Overview of density of states near the Fermi level and work function in films that contain magnesium

Here you will find 7 films that contain magnesium together with their density of states near the Fermi level and work function. Every value comes from an LDA calculation run in GPAW. The geometries going into these calculations come from a prior relaxation with PBE.

| crystal | crystal structure | film | DOS within 0.2 eV of the Fermi level (states/eV per atom) | work function (eV) |
|---|---|---|---|---|
| MgSnS2(110) | P4/mmm | 11.2 Å | 0.02 | 3.862 |
| MgHgS2(110) | P4/mmm | 13.6 Å | 0.22 | 5.212 |
| Mg3Au(0001) | P6_3/mmc | 17.2 Å | 0.31 | 3.447 |
| MgCoCu(0001) | – | 13 Å, Mg at the surface | 0.85 | 4.383 |
| CaLiMg2(11-20) | – | 7 Å, Li at the surface | 0.88 | 3.347 |
| CaMg(11-20) | – | 7 Å, Ca at the surface | 1.01 | 2.801 |
| SrCaMg2(11-20) | – | 7 Å, Sr at the surface | 1.03 | 2.542 |

On the whole, density of states near the Fermi level and work function move in opposite directions here: a higher density of states near the Fermi level usually comes with a smaller work function. An example that goes the other way: the density of states near the Fermi level of MgHgS2(110) (0.22 states/eV per atom) is higher than that of MgSnS2(110) (0.02 states/eV per atom), and still MgHgS2(110) has a larger work function, 5.212 eV compared with 3.862 eV. Averaged over the 3 crystals that contain calcium, the work function is 2.897 eV. For the remaining crystals it is 4.226 eV. The work function spans from 2.542 eV for SrCaMg2(11-20) up to 5.212 eV for MgHgS2(110).